The values in the table were not taken from experiment but calculated with LDA in GPAW 26.7.0: they gave the band gaps of 14 crystals of space group Pm. We took the crystal structures as previously relaxed with r2SCAN. We obtained the mean atomic mass from the formula of each crystal, not from the calculations.

```json
[
  {"crystal": "ZrNbRu2Si2", "band gap (eV)": 0.00, "mean atomic mass (u)": 74},
  {"crystal": "Co4CuIrWMo", "band gap (eV)": 0.00, "mean atomic mass (u)": 96},
  {"crystal": "NiPd3Si3Ge", "band gap (eV)": 0.00, "mean atomic mass (u)": 67},
  {"crystal": "TiTaWN3", "band gap (eV)": 0.00, "mean atomic mass (u)": 76},
  {"crystal": "Ni2Ru2SiGe3", "band gap (eV)": 0.00, "mean atomic mass (u)": 71},
  {"crystal": "NiCu4AgSn2", "band gap (eV)": 0.00, "mean atomic mass (u)": 82},
  {"crystal": "Al2In2SbAsP2", "band gap (eV)": 0.25, "mean atomic mass (u)": 68},
  {"crystal": "ZnCd3Te4", "band gap (eV)": 0.47, "mean atomic mass (u)": 114},
  {"crystal": "Mg3Cd3Te4S2", "band gap (eV)": 0.63, "mean atomic mass (u)": 82},
  {"crystal": "ZnCd3S4", "band gap (eV)": 0.98, "mean atomic mass (u)": 66},
  {"crystal": "Al2GaInP4", "band gap (eV)": 1.38, "mean atomic mass (u)": 45},
  {"crystal": "Al3Ga2InN6", "band gap (eV)": 1.93, "mean atomic mass (u)": 35},
  {"crystal": "TaNb3O10", "band gap (eV)": 2.62, "mean atomic mass (u)": 44},
  {"crystal": "ZrHfTi2O8", "band gap (eV)": 3.05, "mean atomic mass (u)": 41}
]
```

Taking only the 3 crystals that contain silicon, we obtained a mean band gap of 0.00 eV, compared with 1.03 eV for all others. When the crystals were compared by band gap and by mean atomic mass, a larger band gap was mostly matched by a lower mean atomic mass.

One exception was Mg3Cd3Te4S2. Its band gap of 0.63 eV was larger than the 0.00 eV of NiPd3Si3Ge, but its mean atomic mass of 82 u was higher than the 67 u of NiPd3Si3Ge. We also recorded an exception for ZnCd3Te4 against ZrNbRu2Si2. With band gap values of 0.47 eV and 0.00 eV, ZnCd3Te4 was the one with the larger band gap, but its mean atomic mass (114 u) was higher than that of ZrNbRu2Si2 (74 u).